**Crystals of space group Pmm2 and their effective hole mass, volume per atom and density**

We calculate the effective hole mass, volume per atom and density of 7 crystals of space group Pmm2 with PBE in VASP, and the following table reports the results.

| crystal | hole mass (mₑ) | volume per atom (Å³) | density (g/cm³) |
|---|---|---|---|
| Al3BAs2P2 | 0.286 | 19.7 | 3.2 |
| Al3Ga3As2P4 | 0.231 | 21.7 | 3.6 |
| Nb2O5 | 1.972 | 12.7 | 5.0 |
| MgCd2SnO4 | 2.676 | 16.5 | 5.4 |
| YScAlInN4 | 0.631 | 12.2 | 5.6 |
| Y2Sc3AlIn2N8 | 0.466 | 12.4 | 5.7 |
| Zr2HfMoO8 | 2.019 | 11.0 | 7.3 |

Among these crystals, Al3Ga3As2P4 has the largest volume per atom, 21.7 Å³, and Zr2HfMoO8 the smallest, 11.0 Å³. As a rule, though not without exception, the crystals with the higher density show the smaller volume per atom. One exception concerns Al3Ga3As2P4 and Al3BAs2P2: Al3Ga3As2P4 has the higher density, 3.6 g/cm³ compared with 3.2 g/cm³, but its volume per atom, 21.7 Å³, is larger than the 19.7 Å³ of Al3BAs2P2. What makes Al3Ga3As2P4 denser than Al3BAs2P2, in spite of its larger volume per atom, is the mean atomic mass. It amounts to 47 u for Al3Ga3As2P4 and to 38 u for Al3BAs2P2.